### Computed maximum atomic spin moment and degree of spin polarisation near the Fermi level for crystals that contain iron

I calculated the maximum atomic spin moment and degree of spin polarisation near the Fermi level of 9 crystals that contain iron with PBEsol, using GPAW 26.7.0, and collect the results in the table below. The structures used here had been relaxed with PBE in advance. The mean atomic mass column requires no calculation, as it is determined by the formula of each crystal.

| crystal | mean atomic mass (u) | max. spin moment of an atom (μB) | degree of spin polarisation (%) |
|---|---|---|---|
| FeWSn2 (P2_1) | 119.28 | 2.1 | 49.08 |
| Fe3Si (Pm-3n) | 48.91 | 2.1 | 6.28 |
| Fe2Cu2SbAs (P4mm) | 72.58 | 2.3 | 1.25 |
| Fe3CoNi2 (P4/mmm) | 57.31 | 2.6 | 51.93 |
| FeNiPtMo (P4mm) | 101.39 | 2.8 | 31.98 |
| Fe5Pd3Pt2 (R-3m) | 98.86 | 3.1 | 78.77 |
| FeCl2 (rutile) | 42.25 | 3.4 | 100.00 |
| MnFePd2 (P4/mmm) | 80.91 | 3.6 | 66.24 |
| K2FeCuF6 (P4/mmm) | 31.16 | 3.9 | 65.91 |

I find the highest degree of spin polarisation near the Fermi level for FeCl2 (100.00 %) and the lowest degree of spin polarisation near the Fermi level for Fe2Cu2SbAs (1.25 %). The degree of spin polarisation near the Fermi level and the maximum atomic spin moment broadly go together in this table. A higher degree of spin polarisation near the Fermi level usually comes with a larger maximum atomic spin moment. The trend breaks down for Fe5Pd3Pt2 relative to K2FeCuF6. Its degree of spin polarisation near the Fermi level is higher, at 78.77 % against 65.91 %, but its maximum atomic spin moment is smaller, at 3.1 μB against 3.9 μB.